Calculated band gap and mean nearest-neighbour distance of crystals that contain hafnium

The table covers 8 crystals that contain hafnium. Each row gives the band gap and mean nearest-neighbour distance as calculated with LAK in VASP.

| crystal | structure | band gap (eV) | mean nearest-neighbour distance (Å) |
|---|---|---|---|
| ZrHf | WC type | 0.00 | 3.21 |
| Hf5Si3 | P6_3/mcm | 0.00 | 2.73 |
| HfAlPd2 | P6_3/mmc | 0.00 | 2.67 |
| HfTaC2 | P4/mmm | 0.00 | 2.28 |
| SrHfO3 | R-3c | 4.86 | 2.18 |
| Hf3GeO8 | Cmmm | 2.02 | 2.14 |
| Hf3SnO8 | C222 | 4.82 | 2.06 |
| Zr2HfTiO8 | P-1 | 2.94 | 2.03 |

There is a tendency for the band gap to be smaller where the mean nearest-neighbour distance is larger. The trend breaks for SrHfO3 and Zr2HfTiO8. Although SrHfO3 has the larger mean nearest-neighbour distance of the two (2.18 Å and 2.03 Å), its band gap is larger, at 4.86 eV against 2.94 eV.

Of all entries, ZrHf has the largest mean nearest-neighbour distance (3.21 Å), while the mean nearest-neighbour distance of Zr2HfTiO8 is smallest (2.03 Å). A close match in mean nearest-neighbour distance does not mean a close band gap. SrHfO3 and Hf3GeO8 have 2.18 Å and 2.14 Å, but 4.86 eV and 2.02 eV.